### Volume per atom and density in crystals that contain iridium

None of the numbers in this table were measured. They are the volume per atom and density of 7 crystals that contain iridium, computed with PET-OMAD-S in UPET. One column is different in kind: the mean atomic mass is simply worked out from the formula of each crystal.

| crystal | structure | volume per atom (Å³) | density (g/cm³) | mean atomic mass (u) |
|---|---|---|---|---|
| Pt3Ir | Cu3Au type | 14.8 | 21.9 | 194.4 |
| RhIr3 | Cu3Au type | 13.9 | 20.3 | 169.9 |
| IrRu3 | Pmm2 | 13.5 | 15.3 | 123.9 |
| YIr2 | cubic Laves | 17.5 | 15.0 | 157.8 |
| PtIrSiGe | Pm | 15.1 | 13.4 | 122.0 |
| NiIrGe2 | Pmn2_1 | 14.4 | 11.4 | 99.0 |
| TiIrO4 | Cmmm | 10.5 | 8.0 | 50.7 |

As a rule of thumb, the density follows the mean atomic mass here. A crystal whose mean atomic mass is higher mostly has a density that is higher. The tendency does not hold everywhere. Compared with IrRu3, YIr2 has a higher mean atomic mass (157.8 u against 123.9 u) but a lower density (15.0 g/cm³ against 15.3 g/cm³). The highest density belongs to Pt3Ir (21.9 g/cm³), while TiIrO4 has the lowest (8.0 g/cm³).